# Computed density of states near the Fermi level, degree of spin polarisation near the Fermi level and maximum atomic spin moment for crystals of two elements

I calculated the density of states near the Fermi level, degree of spin polarisation near the Fermi level and maximum atomic spin moment of 12 crystals of two elements with PBEsol, using FLEUR MaX-R8.1, and collect the results in the table below. For the geometries, I used structures relaxed beforehand with a different method, PBE. The mean atomic mass column requires no calculation, as it is determined by the formula of each crystal.

| crystal | DOS within 0.2 eV of the Fermi level (states/eV per atom) | mean atomic mass (u) | degree of spin polarisation (%) | max. spin moment of an atom (μB) |
|---|---|---|---|---|
| CoO (rock salt) | 1.94 | 37.47 | 80.86 | 2.56 |
| MnSi (P6_3/mmc) | 0.82 | 41.51 | 27.27 | 2.44 |
| CoSi (Pmmn) | 0.66 | 43.51 | 5.67 | 0.41 |
| ScCo2 (cubic Laves) | 1.22 | 54.27 | 47.77 | 1.07 |
| Fe7Co (Im-3m) | 0.77 | 56.23 | 28.85 | 2.46 |
| FeNi6 (C2/m) | 1.29 | 58.29 | 72.94 | 2.72 |
| Ni3Cu (Cmmm) | 1.33 | 59.91 | 66.69 | 0.62 |
| MnZn3 (Cu3Au type) | 0.58 | 62.77 | 27.92 | 2.85 |
| FeAs (NiAs type) | 0.97 | 65.38 | 36.81 | 1.10 |
| Co3Mo (P-6m2) | 1.08 | 68.19 | 35.19 | 1.72 |
| NiPd (P3m1) | 1.69 | 82.56 | 73.15 | 0.89 |
| MnTe (rock salt) | 0.64 | 91.27 | 18.69 | 4.24 |

- Of the crystals in the table, CoO has the highest degree of spin polarisation near the Fermi level, 80.86 %, and CoSi has the lowest, 5.67 %.
- The degree of spin polarisation near the Fermi level and the density of states near the Fermi level broadly go together in this table. A higher degree of spin polarisation near the Fermi level usually comes with a higher density of states near the Fermi level.
- I find a departure from this tendency in MnZn3 and CoSi. The degree of spin polarisation near the Fermi level is 27.92 % for MnZn3 and 5.67 % for CoSi, so it is higher for MnZn3, yet the density of states near the Fermi level of MnZn3, 0.58 states/eV per atom, is lower than the 0.66 states/eV per atom of CoSi.
- Of the crystals in the table, 3 contain nickel. Their degree of spin polarisation near the Fermi level averages 70.93 %, against 34.34 % for all others.